Crystals that contain gallium and their effective electron masses

This table covers 11 crystals that contain gallium. Their effective electron masses were calculated with LDA using GPAW. Structural relaxation preceded these calculations and was done with r2SCAN. Only the formula is needed for the mean atomic mass, which is therefore not a result of the calculations.

| crystal | structure | mean atomic mass (u) | electron mass (mₑ) |
|---|---|---|---|
| Ga3AlN4 | P3m1 | 36.5 | 0.22 |
| AlGaCdTe4 | I-4 | 102.8 | 0.13 |
| Al3Ga5C6 | Pm | 35.8 | 0.24 |
| Ga2HgSe4 | I-4 | 93.7 | 0.10 |
| Ga2CdS4 | Ama2 | 54.3 | 0.21 |
| ScGa2InO6 | P-3m1 | 39.5 | 0.30 |
| AlGaAg2Te4 | I-4 | 102.9 | 0.06 |
| Ga3AsP2 | Cm | 57.7 | 0.16 |
| GaInS3 | Cc | 56.1 | 0.21 |
| Sc3Ga2InN6 | C2 | 39.4 | 0.52 |
| Ga3AsP2 | Imm2 | 57.7 | 0.07 |

- Crystals with a higher mean atomic mass tend to have a smaller effective electron mass.
- AlGaCdTe4 runs against this tendency: its mean atomic mass of 102.8 u is higher than that of Ga3AsP2 (Imm2) (57.7 u), yet its effective electron mass, 0.13 mₑ, is larger than the 0.07 mₑ of Ga3AsP2 (Imm2).
- Of the crystals listed, Sc3Ga2InN6 has the largest effective electron mass, 0.52 mₑ, and AlGaAg2Te4 the smallest, 0.06 mₑ.

As with all calculations of this kind, the results do not show whether each crystal can be made, and some exist only on paper.